## Densities of states at the Fermi level of crystals that contain germanium

The following table covers 9 crystals that contain germanium. Their densities of states at the Fermi level are not measured values but results of LDA calculations that I carried out with VASP 6.6.1. I took the structures from an earlier relaxation with PBE. I obtained the mean atomic mass from the formula, not from the calculations.

| crystal | structure | mean atomic mass (u) | DOS at the Fermi level (states/eV per atom) |
|---|---|---|---|
| Ni2SiGe | P2_1/m | 54.5 | 0.27 |
| Ge3C | R3m | 57.5 | 0.14 |
| Ni3PtSi3Ge | Pm | 66.0 | 0.32 |
| ZrSiGe2 | P3m1 | 66.1 | 0.30 |
| SiGe2Sn | P3m1 | 73.0 | 0.09 |
| TaSiGe2 | P3m1 | 88.6 | 0.83 |
| SiGe2Pb | P3m1 | 95.1 | 0.23 |
| GeSn3 | P3m1 | 107.2 | 0.12 |
| PtIr3Si3Ge | Pm | 116.1 | 0.24 |

No clear trend links the densities of states at the Fermi level in the table to the mean atomic masses.